This memo covers 7 crystals that contain chromium. Their minimum optical phonon frequency and longitudinal speed of sound come from SevenNet-l3i5 calculations run in SevenNet and are given in the table that follows. The mean atomic mass is listed for reference only. It is taken from the formula and was not calculated.

| crystal | min. optical phonon at Γ (cm⁻¹) | mean atomic mass (u) | longitudinal speed of sound (km/s) |
|---|---|---|---|
| Ti7CrN8 (P-3m1) | 40 | 31.2 | 9.257 |
| CrMoC2 (Pmm2) | 134 | 43.0 | 9.125 |
| HfCrN2 (P4/mmm) | -131 | 64.6 | 5.784 |
| Ta2Nb2CrN5 (C2/m) | 36 | 67.0 | 5.373 |
| HfNbCrN3 (P3m1) | 84 | 60.9 | 5.248 |
| CrCo2Se4 (C2/m) | 91 | 69.4 | 4.500 |
| MnCrSb2 (Pnnm) | 40 | 87.6 | 3.968 |

Sorting by longitudinal speed of sound and by mean atomic mass gives broadly opposite orders, since crystals with a higher longitudinal speed of sound tend to have a lower mean atomic mass. HfCrN2 and HfNbCrN3 go against this tendency. The longitudinal speed of sound of HfCrN2 (5.784 km/s) is higher than that of HfNbCrN3 (5.248 km/s), yet its mean atomic mass (64.6 u) is higher than the mean atomic mass of HfNbCrN3 (60.9 u). The longitudinal speed of sound spans a range from 3.968 km/s for MnCrSb2 up to 9.257 km/s for Ti7CrN8.

In the phonon table, a negative frequency stands for an imaginary one. When such a value appears, the structure is not stable in the form given and should not be treated as a stable result.